## Volume per atom, minimum direct gap and formation energy of crystals of three elements

This brief covers 10 crystals of three elements. Their volume per atom, minimum direct gap and formation energy were calculated with PBEsol, run in VASP 6.6.1.

```
crystal    structure  volume per atom (Å³)  minimum direct gap (eV)  formation energy (eV/atom)
GaInP2         I-42d                22.565                      1.1                      −0.296
NaSrAs         P-62m                26.497                      0.9                      −0.872
Be4CdS5          R3m                16.014                      1.8                      −0.910
Sc4Te3Se3         C2                25.273                      0.7                      −1.305
TiSn3O6       P4/mmm                12.644                      1.2                      −1.829
Rb6Br5Cl        C2/m                33.134                      4.1                      −1.846
BaCO3            R32                16.938                      4.2                      −2.284
BaSrCl4       P4/mmm                29.778                      5.0                      −2.573
BaWO4       I4_1/amd                18.951                      4.5                      −2.669
Zr3SiO8         Cmmm                11.418                      2.5                      −3.222
```

As a tendency, a larger minimum direct gap goes with a lower formation energy. GaInP2 and Sc4Te3Se3 run against this: GaInP2 has the larger minimum direct gap (1.1 eV against 0.7 eV), yet its formation energy is higher, −0.296 eV/atom against −1.305 eV/atom. Of all the entries, GaInP2 has the highest formation energy, at −0.296 eV/atom. The lowest formation energy, −3.222 eV/atom, is found for Zr3SiO8.